Crystals of four elements: Young's modulus and mean nearest-neighbour distance

This table covers 11 crystals of four elements. Its columns give the Young's modulus and mean nearest-neighbour distance, computed with PET-MAD-S 1.6 using UPET.

```
crystal,structure,Young's modulus (GPa),mean nearest-neighbour distance (Å)
HfTi2CN2,C2/m,394.49,2.15
ZrHf5C2N4,Cmmm,381.25,2.26
Zr4HfTa2N7,C2/m,284.64,2.23
Ti6AlInC2,Fm-3m,188.38,2.27
SiGe6Sn4C,Cm,93.31,2.31
Ga2In3As2P3,Imm2,89.18,2.46
Sr6BiSbN2,Fm-3m,89.07,2.81
Sc2AlGa3As6,P31m,52.28,2.48
KSc2AgTe4,P2/m,35.38,2.99
In2Ag2SeS3,C2,30.84,2.51
ZnPbSeS,P3m1,25.87,2.52
```

The mean nearest-neighbour distance and the Young's modulus tend to go opposite ways. A larger mean nearest-neighbour distance usually comes with a lower Young's modulus. There can be exceptions. Compare Sr6BiSbN2 with In2Ag2SeS3. The mean nearest-neighbour distance is 2.81 Å for Sr6BiSbN2 and 2.51 Å for In2Ag2SeS3. The Young's modulus is 89.07 GPa for Sr6BiSbN2 and 30.84 GPa for In2Ag2SeS3. So here the trend breaks, since the Young's modulus of Sr6BiSbN2 is higher. Here is another exception. KSc2AgTe4 has the larger mean nearest-neighbour distance, 2.99 Å against 2.52 Å for ZnPbSeS. Still, its Young's modulus is higher: 35.38 GPa against 25.87 GPa. Take ZrHf5C2N4 and Ti6AlInC2. The mean nearest-neighbour distance barely differs, 2.26 Å versus 2.27 Å. The Young's modulus does differ, 381.25 GPa versus 188.38 GPa.

Calculations like these do not tell us whether all of these crystals can be made. Some of them exist only on paper.